### Calculated density and volume per atom of crystals that contain nitrogen

The density and volume per atom of 16 crystals that contain nitrogen appear in the table that follows. They come from calculations with PBE, carried out in VASP.

| crystal | structure | density (g/cm³) | volume per atom (Å³) |
|---|---|---|---|
| Tb2N | P4_2/nmc | 7.1 | 25.8 |
| Ca3Si2N | P-6m2 | 2.5 | 21.4 |
| La2LuN3 | Cmmm | 6.7 | 20.5 |
| Sc2AlN2 | P6/mmm | 2.9 | 16.3 |
| Ga2N | F-43m | 5.3 | 15.9 |
| Nb2N | P-3m1 | 8.0 | 13.8 |
| Ga8In4N11 | P1 | 6.2 | 13.7 |
| ScGa2N3 | P3m1 | 4.9 | 12.7 |
| Ru3N | Cu3Au type | 10.4 | 12.7 |
| Si4N | P-3m1 | 3.4 | 12.4 |
| YAl2N3 | Cmmm | 4.2 | 12.2 |
| Mg2Si3N3 | P-6m2 | 3.1 | 11.8 |
| Ni2N | P4/mmm | 6.2 | 11.7 |
| B3N2Cl | P4/mmm | 2.3 | 11.7 |
| Zr2BN3 | Amm2 | 6.0 | 10.9 |
| ScAlN2 | P-3m1 | 4.0 | 10.2 |

Setting the density against the volume per atom, we find no consistent pattern in these crystals. Dividing the mean atomic mass, in u, by the volume per atom, in Å³, and multiplying by 1.6605 gives the density in g/cm³. Looking down the volume per atom column, the values run from 10.2 Å³ for ScAlN2 up to 25.8 Å³ for Tb2N.